The following 9 crystals of space group P3m1 were calculated with PET-OMat-S+D3(BJ), using UPET. For each crystal the table shows the elastic constant C13, elastic constant C12, maximum zone-centre phonon frequency without LO shift and minimum optical phonon frequency.

| crystal | C13 (GPa) | C12 (GPa) | max. phonon at Γ, no LO shift (cm⁻¹) | min. optical phonon at Γ (cm⁻¹) |
|---|---|---|---|---|
| GaIn5P6 | 38.30 | 46.02 | 357.3 | 33.29 |
| Al3Ga5Se8 | 8.42 | 25.59 | 406.8 | 12.78 |
| Ga3AsN4 | 65.54 | 103.28 | 621.8 | 35.50 |
| Ca2SbI | 17.06 | 17.29 | 218.2 | 49.55 |
| GaInP2 | 35.09 | 50.13 | 366.5 | 42.92 |
| Cd3TeSeS | 35.72 | 39.51 | 280.9 | 19.41 |
| ZnCdSe2 | 37.95 | 42.82 | 209.9 | 39.04 |
| Ga2Tl2Se3S | 12.87 | 24.55 | 264.0 | 16.81 |
| TiPBr | 10.77 | 25.16 | 378.3 | 110.43 |

The elastic constant C12 and the elastic constant C13 tend to go together in this table: a higher elastic constant C12 usually comes with a higher elastic constant C13. Compare Al3Ga5Se8 with Ca2SbI. Although Al3Ga5Se8 has the higher elastic constant C12 (25.59 GPa versus 17.29 GPa), its elastic constant C13 of 8.42 GPa is lower than the 17.06 GPa of Ca2SbI.